Crystals of space group P-3m1 and their maximum atomic spin moment and density of states near the Fermi level

This table covers 10 crystals of space group P-3m1. Their maximum atomic spin moment and density of states near the Fermi level were calculated with PW91 using FLEUR. All structures were first relaxed with PBE. Mean atomic masses in the table come directly from the formulas, not from the calculations.

| crystal | mean atomic mass (u) | max. spin moment of an atom (μB) | DOS within 0.2 eV of the Fermi level (states/eV per atom) |
|---|---|---|---|
| Mn3Co2Ni | 56.9 | 3.17 | 0.7 |
| FePd2 | 89.6 | 3.05 | 0.8 |
| Fe3Co2Ni | 57.3 | 2.80 | 1.2 |
| FeCo2 | 57.9 | 2.48 | 1.0 |
| Ti2CrCN2 | 31.3 | 2.30 | 0.3 |
| Co3Ni2Pd | 66.8 | 1.78 | 1.2 |
| Co3Ni2Ag | 67.0 | 1.78 | 1.2 |
| Co3Ni2Cu | 59.6 | 1.74 | 1.1 |
| Co3Cu2 | 60.8 | 1.73 | 1.3 |
| Co2NiRu3 | 80.0 | 1.12 | 1.4 |

Mn3Co2Ni shows the largest maximum atomic spin moment in the table (3.17 μB), while Co2NiRu3 shows the smallest (1.12 μB). Crystals with a higher density of states near the Fermi level tend to have a smaller maximum atomic spin moment. FePd2 runs against this tendency: its density of states near the Fermi level of 0.8 states/eV per atom is higher than that of Ti2CrCN2 (0.3 states/eV per atom), yet its maximum atomic spin moment, 3.05 μB, is larger than the 2.30 μB of Ti2CrCN2. A further exception is Fe3Co2Ni: its density of states near the Fermi level of 1.2 states/eV per atom is higher than the 1.1 states/eV per atom of Co3Ni2Cu, yet its maximum atomic spin moment of 2.80 μB is larger than that of Co3Ni2Cu (1.74 μB).